For 12 crystals that contain selenium, the maximum zone-centre phonon frequency without LO shift and elastic constant C11 were calculated with PET-OMat-S using UPET 0.3.1. The values are given below. No calculation is needed for the mean atomic mass, which is fixed by the formula of each crystal.

```
crystal     structure  max. phonon at Γ, no LO shift (cm⁻¹)  C11 (GPa)  mean atomic mass (u)
CdPbSe2          P3m1                                163.83      43.14                   119
ZrSn3Se8         R-3m                                221.13      59.93                    90
KLaSn2Se6      P4/mmm                                192.47      50.23                    89
Zn5HgTeSe5       P3m1                                222.95      78.07                    87
MgCd5Se4S2       P3m1                                288.65      68.93                    81
SrTaSeO2       P4/mmm                                452.13     288.56                    76
Zn8Te3SeS4       P3m1                                290.21      89.93                    70
CaMgTeSe          R3m                                260.19      79.04                    68
FeAgSeO           R3m                                281.25      24.68                    65
Na3NbSe4        I-43m                                285.68      30.25                    60
MgBe3Se2S2        R3m                                604.33     123.66                    34
Mg4P2Se        P4/mmm                                314.94     104.33                    34
```

- A higher maximum zone-centre phonon frequency without LO shift mostly goes together with a higher elastic constant C11 in this table.
- An exception is found for FeAgSeO and ZrSn3Se8: FeAgSeO has the higher maximum zone-centre phonon frequency without LO shift of the two (281.25 cm⁻¹ against 221.13 cm⁻¹), yet its elastic constant C11 is lower (24.68 GPa against 59.93 GPa).
- In terms of elastic constant C11, SrTaSeO2 comes out on top with 288.56 GPa, and FeAgSeO at the bottom with 24.68 GPa.

Calculations of this kind do not show whether all of these crystals can actually be made, and some of them exist only on paper.